For 18 crystals of space group P3m1, the elastic constant C11 and elastic constant C12 were computed with MACE using MACE-MPA-0. The values are collected in the table below. These results do not settle whether every crystal in the list can be made, and some of them have been described only on paper.

```
crystal	C11 (GPa)	C12 (GPa)
In3Cu2Au4Pd3	70.61	88.30
CeScO3	160.42	133.56
V3Ge2Sn2C3	116.95	76.61
Zr2NbAl3N6	349.49	172.93
AlGaIn6N8	211.00	96.63
CoNiIrSi6	229.09	138.82
LuY2ScO6	246.74	145.34
Nb2Si3C5	303.13	133.96
Al6As3P2N	107.48	73.76
Mg2HgSeS2	75.10	38.58
Ge7C	111.40	45.92
Cr2AlWN4	451.83	167.61
Mg3MnZn2O6	185.40	104.85
FeCoPd	251.74	105.88
NiPdRuSi6	162.59	131.60
Pt3Ir5Si4	348.95	204.69
AlRhIr	361.64	145.77
Al3CuPt4	198.74	131.77
```

Broadly speaking, elastic constant C12 and elastic constant C11 move together: the crystals whose elastic constant C12 is higher mostly show a higher elastic constant C11. The tendency is not without exceptions. Thus CeScO3 has a higher elastic constant C12 than AlGaIn6N8 (133.56 GPa against 96.63 GPa), yet its elastic constant C11 is lower: 160.42 GPa compared with 211.00 GPa. A mean elastic constant C11 of 313.23 GPa holds for the 3 crystals that contain iridium, and one of 200.17 GPa for all other entries. At the upper end of the elastic constant C11 values stands Cr2AlWN4 with 451.83 GPa. The lower end is held by In3Cu2Au4Pd3, with 70.61 GPa.